Worked example: longitudinal speed of sound, shear modulus and Poisson's ratio of crystals that contain copper

Here we look at 11 crystals that contain copper. For each one, the longitudinal speed of sound, shear modulus and Poisson's ratio were calculated with SevenNet-0, using SevenNet 0.13.0.

| crystal | structure | longitudinal speed of sound (km/s) | shear modulus (GPa) | Poisson's ratio |
|---|---|---|---|---|
| CoNiCu2 | Imm2 | 5.033 | 55 | 0.342 |
| Co3NiCu | R3m | 5.700 | 54 | 0.385 |
| Mg5Cu2O7 | C2/m | 7.242 | 53 | 0.355 |
| Co3NiCu2 | C2/m | 5.285 | 52 | 0.368 |
| Co3Cu5 | P2/m | 5.028 | 46 | 0.370 |
| LaLuCu2O4 | C2/m | 4.617 | 25 | 0.389 |
| CoCu2S4 | Imma | 5.342 | 25 | 0.386 |
| MgZnCu2O4 | P3m1 | 5.564 | 24 | 0.406 |
| In2CuAg4Pd | Pmm2 | 3.470 | 16 | 0.420 |
| Hf2AlCu | P3m1 | 3.095 | 13 | 0.422 |
| CaCuAuSn2 | P1 | 2.981 | 9 | 0.422 |

The Poisson's ratio and the shear modulus tend to move in opposite directions in this table, although not without exception. Compare Co3NiCu with Co3NiCu2. Although Co3NiCu has the higher Poisson's ratio of the two (0.385 and 0.368), its shear modulus of 54 GPa is higher than the 52 GPa of Co3NiCu2. Co3NiCu and CoCu2S4 have nearly the same Poisson's ratio (0.385 and 0.386), but their shear modulus differs clearly: 54 GPa against 25 GPa. Among the crystals in the table, 5 contain cobalt. Their mean Poisson's ratio is 0.370, whereas the mean for the others is 0.402.

A calculation like this says nothing about whether all of these crystals can be made. Some exist only on paper.